**Computed minimum optical phonon frequency, density and maximum zone-centre phonon frequency without LO shift for crystals that contain gallium**

This table contains the minimum optical phonon frequency, density and maximum zone-centre phonon frequency without LO shift of 8 crystals that contain gallium. All values were obtained from calculations with PBEsol in VASP.

| crystal | structure | min. optical phonon at Γ (cm⁻¹) | density (g/cm³) | max. phonon at Γ, no LO shift (cm⁻¹) |
|---|---|---|---|---|
| GaFe2Pt | F-43m | 175 | 12.17 | 225 |
| GaCoCu2 | Heusler | 177 | 9.14 | 246 |
| GaSb | Pa-3 | 43 | 6.11 | 203 |
| AlGa3Se6 | R3 | 59 | 5.60 | 284 |
| Y2AlGaN4 | I-4 | 174 | 5.38 | 659 |
| AlGaO3 | R-3c | -174 | 5.21 | 711 |
| Ga2In3As2P3 | Imm2 | 42 | 4.98 | 338 |
| Y2GaBN4 | P3m1 | -341 | 4.84 | 1129 |

On the whole, the density is higher where the minimum optical phonon frequency is higher. Compared with GaSb, Y2AlGaN4 has the higher minimum optical phonon frequency (174 cm⁻¹ against 43 cm⁻¹) and nevertheless the lower density (5.38 g/cm³ against 6.11 g/cm³), contrary to the tendency.

A similar minimum optical phonon frequency, 175 cm⁻¹ for GaFe2Pt and 174 cm⁻¹ for Y2AlGaN4, does not imply a similar density: the values are 12.17 g/cm³ and 5.38 g/cm³. The density ranges from 4.84 g/cm³ for Y2GaBN4 to 12.17 g/cm³ for GaFe2Pt. The negative entries in the table below are to be read as imaginary frequencies, which show that the structure, as given, is not dynamically stable.